Calculated mean nearest-neighbour distance and density of crystals that contain oxygen

For 16 crystals that contain oxygen, the mean nearest-neighbour distance and density were calculated with PET-OMat-S+D3(BJ), using UPET 0.3.1, and the results are collected in the following table. Of the quantities listed, only the mean atomic mass is independent of the calculations, since it is fixed by the formula.

| crystal | mean atomic mass (u) | mean nearest-neighbour distance (Å) | density (g/cm³) |
|---|---|---|---|
| AlHO2 (Pa-3) | 15.0 | 1.3809 | 3.655 |
| SiO2 (P6_322) | 20.0 | 1.6173 | 2.127 |
| SiO2 (C2) | 20.0 | 1.6246 | 1.936 |
| Al2O3 (Pbcn) | 20.4 | 1.8651 | 4.030 |
| TaNbO5 (Pm) | 50.6 | 1.9390 | 5.940 |
| SiO2 (fluorite) | 20.0 | 1.9735 | 4.215 |
| MgZn7O8 (Cm) | 38.1 | 1.9839 | 5.230 |
| ZnO (R3m) | 40.7 | 1.9887 | 5.569 |
| Zn2CdO3 (P3m1) | 48.5 | 2.0102 | 5.973 |
| Sc2AlBiO6 (R3) | 42.2 | 2.0109 | 5.853 |
| Ag2O (Pn-3m) | 77.2 | 2.0580 | 7.169 |
| Sr2BiAsO6 (I4/m) | 55.5 | 2.0620 | 6.683 |
| KNa2CuO2 (I4mm) | 30.1 | 2.1120 | 3.015 |
| Mg4Zn3O7 (R3m) | 29.0 | 2.1170 | 5.003 |
| MgSn5O6 (P4mm) | 59.5 | 2.1758 | 5.814 |
| Zn3Pb2P2O2 (I4/mmm) | 78.3 | 2.3609 | 7.866 |

As a rule, though with some exceptions, the crystals with a higher mean atomic mass are also those with a larger mean nearest-neighbour distance. TaNbO5 departs from this tendency. Its mean atomic mass is higher than that of Mg4Zn3O7 (50.6 u against 29.0 u), yet its mean nearest-neighbour distance is smaller (1.9390 Å against 2.1170 Å). Of the crystals listed, Zn3Pb2P2O2 has the largest mean nearest-neighbour distance, at 2.3609 Å, and AlHO2 the smallest mean nearest-neighbour distance, at 1.3809 Å.